## Calculated band gaps of crystals of space group C2/m

VASP calculations with HSE06 give the band gaps listed here for 8 crystals of space group C2/m. All geometries come from an earlier relaxation with PBE. Mean atomic masses come from the formulas, not from the calculations.

```
crystal    band gap (eV)  mean atomic mass (u)
InAu7O4            1.329                   130
Sc2AlN3            1.633                    26
Hf3SnO8            4.276                    65
K4AgAuSb2          1.634                    88
Si3GeO8            5.573                    24
TiGe3O8            3.400                    33
Ba3Zn2As4          0.000                    94
Ti3SiO8            2.996                    25
```

The band gap and the mean atomic mass tend to move in opposite directions: a larger band gap mostly comes with a lower mean atomic mass. The trend fails for Hf3SnO8 against Sc2AlN3. Band gap: 4.276 eV and 1.633 eV. Mean atomic mass: 65 u and 26 u. So Hf3SnO8 has the larger band gap, yet its mean atomic mass is higher. Mean band gap: 3.515 eV for the 5 crystals that contain oxygen, 1.089 eV for the rest.